For 6 films with (11-20) faces, we compute the minimum direct gap, electron affinity and ionisation energy with HSE03, using the unnamed code, and collect the results in the table below. We first relax all structures with PBE and then carry out the calculations on them.

| crystal | crystal structure | film | minimum direct gap (eV) | electron affinity (eV) | ionisation energy (eV) |
|---|---|---|---|---|---|
| ZnAlInO4(11-20) | R3m | 6.6 Å | 3.04 | 4.07 | 7.051 |
| Mg3HgSeS3(11-20) | P3m1 | 10.3 Å | 2.56 | 3.82 | 6.373 |
| Ga5As2P3(11-20) | R3m | 7.9 Å | 2.18 | 3.86 | 5.548 |
| MgZn3O4(11-20) | R-3m | 6.1 Å | 1.74 | 4.01 | 5.752 |
| GaInAs2(11-20) | P3m1 | 10.5 Å | 1.30 | 3.99 | 5.286 |
| InBPN(11-20) | P3m1 | 10.1 Å | 0.80 | 4.06 | 4.860 |

Most crystals follow one pattern here: the larger the minimum direct gap, the higher the ionisation energy. Compared with MgZn3O4(11-20), Ga5As2P3(11-20) goes against the trend. It has a larger minimum direct gap, 2.18 eV instead of 1.74 eV, and still its ionisation energy of 5.548 eV is lower than the 5.752 eV of MgZn3O4(11-20).